## Computed band gaps of crystals that contain scandium

The following band gaps values were obtained from GPAW calculations with PBE. The set comprised 12 crystals that contain scandium. The crystal structures had been relaxed with PBEsol beforehand. No calculation was needed for the mean atomic mass, which followed from the formula.

```
crystal,structure,mean atomic mass (u),band gap (eV)
ScAl3O6,P-3m1,22,4.2
Sc2GaN3,P6_3/mmc,34,1.5
Sc3TaO7,C222_1,39,3.4
Sc2ZnS4,spinel,41,0.4
Y6ScAlN8,P2/m,45,0.2
Y2ScInN4,P2/m,49,0.8
ScInCu2W4O16,C2,53,0.8
ScBiO3,Cc,60,2.7
ScHf3Ti4Si8,Pm,62,0.0
Sc3BBi,Pm-3m,71,0.0
ScInSe3,P6_3/mmc,79,0.2
ScGe2SbTe5,Cm,106,0.3
```

The 4 crystals that contain oxygen had a mean band gap of 2.8 eV, the others one of 0.4 eV. Crystals with a larger band gap generally had a lower mean atomic mass. The trend did not hold for ScBiO3 compared with Sc2ZnS4. Although ScBiO3 had the larger band gap (2.7 eV versus 0.4 eV), its mean atomic mass (60 u) was higher than that of Sc2ZnS4 (41 u).